**Values of maximum gap near the Fermi level and maximum atomic spin moment across point defects in crystals that contain oxygen**

For 7 point defects in crystals that contain oxygen, the maximum gap near the Fermi level and maximum atomic spin moment were calculated with HSE06@PBE using GPAW 26.7.0 and are given below. Prior relaxation of the structures used PBE.

| crystal | crystal structure | defect | max. gap near the Fermi level (eV) | max. spin moment of an atom (μB) |
|---|---|---|---|---|
| Ta2O5 | Cmmm | 10% P | 1.821 | 0.3 |
| WMoPb2O8 | I-4 | In-doped, cell of 24 atoms | 1.771 | 0.3 |
| HfO2 | P2_1/c | 12.5% N | 2.937 | 0.2 |
| AlBi3O6 | R3 | Ge-doped, cell of 30 atoms | 2.173 | 0.2 |
| ZrHfO4 | P-4m2 | Bi-doped, cell of 24 atoms | 4.139 | 0.2 |
| CsRbCl2O6 | R3m | Te-doped, cell of 30 atoms | 4.314 | 0.1 |
| MgCdC2O6 | R-3 | Al-doped, cell of 40 atoms | 3.983 | 0.1 |

Crystals with a larger maximum gap near the Fermi level tend to have a smaller maximum atomic spin moment. Compared with Al-doped MgCdC2O6, Bi-doped ZrHfO4 has a larger maximum gap near the Fermi level, 4.139 eV against 3.983 eV, and nevertheless a larger maximum atomic spin moment, 0.2 μB against 0.1 μB. The largest maximum gap near the Fermi level belongs to Te-doped CsRbCl2O6 (4.314 eV), the smallest to In-doped WMoPb2O8 (1.771 eV).